Computed elastic constant C44, transverse speed of sound and minimum optical phonon frequency for crystals that contain magnesium

Below are 13 crystals that contain magnesium, each with its elastic constant C44, transverse speed of sound and minimum optical phonon frequency as calculated with PET-OMat-S in UPET.

```
crystal      structure  C44 (GPa)  transverse speed of sound (km/s)  min. optical phonon at Γ (cm⁻¹)
CsMg4P3         P4/mmm       8.48                             2.665                            34.56
Mg3Zn2CdTe6       P3m1      12.50                             1.788                            20.74
Mg4HgTe5           I-4      14.91                             1.523                            35.10
MgHfAs2          I-42d      17.35                             1.662                            64.46
MgCdCo2O4         P3m1      21.60                             2.262                            26.13
Mg2ZrSnS6           R3      24.33                             2.732                            70.94
MgZnCd2Se4         I-4      25.38                             1.968                            52.23
MgHg4S5          I-4m2      25.64                             1.650                            26.34
MgCdSnS3          P3m1      29.91                             2.536                            59.50
MgSiAs2          I-42d      41.77                             2.887                            76.55
Mg4TiSiO8         P3m1      56.39                             3.962                           124.41
Mg2Mn6CN        P4/mmm      59.90                             3.246                           106.58
MgAlInO4           R3m      70.33                             3.770                           117.69
```

The table shows a tendency for the minimum optical phonon frequency to increase along with the transverse speed of sound. CsMg4P3 departs from this tendency: its transverse speed of sound is higher than that of MgHfAs2 (2.665 km/s against 1.662 km/s), yet its minimum optical phonon frequency is lower (34.56 cm⁻¹ against 64.46 cm⁻¹). Mg3Zn2CdTe6 and Mg4HgTe5 also depart from the tendency: Mg3Zn2CdTe6 has the higher transverse speed of sound (1.788 km/s against 1.523 km/s), yet its minimum optical phonon frequency is lower (20.74 cm⁻¹ against 35.10 cm⁻¹). Mg3Zn2CdTe6 marks the lower end of the minimum optical phonon frequency values with 20.74 cm⁻¹, and Mg4TiSiO8 the upper end with 124.41 cm⁻¹.